Calculated density and volume per atom for crystals that contain bismuth

This table reports calculated density and volume per atom for 17 crystals that contain bismuth. The calculations used OFR2 in VASP. The column for mean atomic mass is derived from the formula and does not depend on the calculations.

| crystal | mean atomic mass (u) | density (g/cm³) | volume per atom (Å³) |
|---|---|---|---|
| LuAl2BiO6 (P4/mmm) | 53.39 | 8.720 | 10.17 |
| NiBiO3 (cubic perovskite) | 63.13 | 9.774 | 10.73 |
| NiBiO3 (R-3c) | 63.13 | 9.632 | 10.88 |
| NiBiO3 (Imma) | 63.13 | 9.504 | 11.03 |
| Ba2TaBiO6 (C2/m) | 76.06 | 8.117 | 15.56 |
| Bi2SO2 (I4/mmm) | 96.40 | 9.188 | 17.42 |
| Bi4TeSO4 (Cmmm) | 105.96 | 9.370 | 18.78 |
| Bi2TeO2 (I4/mmm) | 115.51 | 9.637 | 19.90 |
| In4BiSb3 (I4mm) | 129.19 | 7.483 | 28.67 |
| In2BiSb (P4mm) | 140.09 | 8.010 | 29.04 |
| MgSn2Bi2 (R-3m) | 135.94 | 7.750 | 29.13 |
| In4Bi3Sb (I4mm) | 151.00 | 8.507 | 29.47 |
| InBi (P4/nmm) | 161.90 | 8.993 | 29.89 |
| BiTe (rock salt) | 168.29 | 8.534 | 32.75 |
| CsNa2Bi (Heusler) | 96.97 | 4.822 | 33.39 |
| BiTe (P6_3/mmc) | 168.29 | 6.990 | 39.98 |
| BiTe (zinc blende) | 168.29 | 6.233 | 44.83 |

Across the table, mean atomic mass and volume per atom tend to increase together: crystals with a higher mean atomic mass mostly have a larger volume per atom. Comparing In2BiSb with CsNa2Bi gives a counterexample. The mean atomic mass of In2BiSb (140.09 u) exceeds that of CsNa2Bi (96.97 u), while the volume per atom of In2BiSb (29.04 Å³) is smaller than that of CsNa2Bi (33.39 Å³). The volume per atom ranges from 10.17 Å³ for LuAl2BiO6 to 44.83 Å³ for BiTe (zinc blende).